For 19 selenium-doped crystals that contain arsenic, the table gives the maximum gap near the Fermi level and substitution energy. The calculations used PBEsol as implemented in VASP.

```
crystal,crystal structure,defect,max. gap near the Fermi level (eV),substitution energy (eV)
AlInAsP,Pmm2,"Se-doped, cell of 32 atoms",0.88,0.511
Na2Mg2SbAs,Pmma,"Se-doped, cell of 24 atoms",0.67,-0.497
Al3SbAs2,Imm2,"Se-doped, cell of 30 atoms",1.14,-0.326
AlGa2AsP2,P3m1,"Se-doped, cell of 24 atoms",1.29,0.241
Al2Ga2SbAs3,Pmm2,"Se-doped, cell of 32 atoms",0.58,-0.326
K4Na4AsPCl2,Pm,"Se-doped, cell of 24 atoms",0.21,0.705
Al2Ga4As3P3,Pm,"Se-doped, cell of 24 atoms",0.86,0.517
Al4SbAs2P,Pmm2,"Se-doped, cell of 32 atoms",0.51,0.557
GaAlAs2,P-4m2,"Se-doped, cell of 32 atoms",0.83,0.405
NaSrAs,P-62m,"Se-doped, cell of 27 atoms",0.62,-0.353
Al4SbAs3,Pmm2,"Se-doped, cell of 32 atoms",0.88,-0.380
Sr3Ge2As4,P2_1/c,"Se-doped, cell of 36 atoms",0.55,-0.804
As2S3,–,"Se-doped, sheet, cell of 20 atoms",2.10,0.144
As4Te3S3,–,"Se-doped, sheet, cell of 20 atoms",0.94,-0.451
FeAsS,P2_1/c,"Se-doped, cell of 36 atoms",0.63,0.439
Al2AsP,R3m,"Se-doped, +1.5% biaxial strain in the (0001) plane, cell of 28 atoms",1.32,0.222
Al6SbAsP4,Cm,"Se-doped, cell of 36 atoms",0.92,0.569
Al3Sb2As,P3m1,"Se-doped, cell of 36 atoms",0.44,-0.339
Ga2InAsP2,Imm2,"Se-doped, cell of 30 atoms",0.61,0.267
```

At 2.10 eV, the maximum gap near the Fermi level of Se-doped As2S3 is the largest in the set. The maximum gap near the Fermi level of Se-doped K4Na4AsPCl2 is the smallest, at 0.21 eV. The maximum gap near the Fermi level and the substitution energy show no clear relation in this table.

The 3 crystals that contain sulfur have a mean maximum gap near the Fermi level of 1.22 eV. The others have a mean of 0.77 eV. Se-doped NaSrAs and Se-doped FeAsS are close in maximum gap near the Fermi level (0.62 eV, 0.63 eV) but not in substitution energy (-0.353 eV, 0.439 eV).

Defect energies are given for neutral defects, with atoms exchanged with the pure elements.